### Table of band gap and longitudinal speed of sound for crystals that contain phosphorus

The following table contains calculated values: the band gap and longitudinal speed of sound of 15 crystals that contain phosphorus, obtained with PBEsol in VASP 6.6.1. It is usual for PBEsol to give band gaps that are smaller than those measured.

```
crystal             band gap (eV)  longitudinal speed of sound (km/s)
AlB4As2P3 (R3m)              0.00                                8.17
InP (WC type)                0.00                                4.34
Cr2AsP (Pmn2_1)              0.00                                7.21
GaIn5As3P3 (P3m1)            0.00                                4.44
GaIn2As2P (P3m1)             0.00                                4.46
Al2InP2N (P3m1)              0.00                                6.54
In2BAs2P (I-4m2)             0.00                                4.76
Al4P3N (R3m)                 0.36                                7.90
AlGaIn2As3P (Pmm2)           0.43                                4.77
SrLiGaP2 (I-4m2)             0.66                                4.97
OsP2 (Pnnm)                  0.78                                6.86
AlIn5P6 (Pmm2)               0.87                                5.10
Al8As5P3 (Pm)                1.18                                6.42
Al6As5P (Pm)                 1.23                                6.07
AlGa2As2P (Cm)               1.26                                5.54
```

The band gap does not follow the longitudinal speed of sound in any evident way here. For the 7 crystals that contain indium, the band gap averages 0.19 eV, against 0.68 eV for the other crystals. Al2InP2N (longitudinal speed of sound 6.54 km/s, band gap 0.00 eV) and Al8As5P3 (longitudinal speed of sound 6.42 km/s, band gap 1.18 eV) agree closely in the first property and differ clearly in the second.